Electron affinity and band gap of films with (001) faces

For 11 films with (001) faces we compute the electron affinity and band gap with PBEsol, using VASP, and collect the results in the table below. All structures enter these calculations after a prior relaxation with PBE.

```
crystal       crystal structure             film  electron affinity (eV)  band gap (eV)
HfO2(001)                P2_1/c           10.6 Å                    3.01           4.21
ZrO2(001)                P2_1/c            8.0 Å                    3.28           3.89
PbS(001)              rock salt           12.0 Å                    3.33           1.25
Mg2ZnO3(001)               Immm            4.5 Å                    3.59           0.37
Si(001)                    Cmcm  6.4 Å, H-capped                    3.88           0.65
GeTe(001)                  Pnma            4.3 Å                    4.04           0.59
SiGeO4(001)              P2_1/c            4.7 Å                    4.33           3.96
HfSnO4(001)              P2_1/c            5.4 Å                    4.60           2.29
AgCl(001)             rock salt           11.2 Å                    4.67           0.98
TiO2(001)              I4_1/amd           12.1 Å                    4.89           1.36
GeO2(001)              P4_2/mnm            5.8 Å                    6.00           2.16
```

The band gap does not follow the electron affinity in any evident way here. The 3 crystals that contain germanium have a mean electron affinity of 4.79 eV, the others one of 3.91 eV. For ZrO2(001) the electron affinity is 3.28 eV, for PbS(001) it is 3.33 eV, almost the same. The band gap, in contrast, differs clearly: 3.89 eV and 1.25 eV.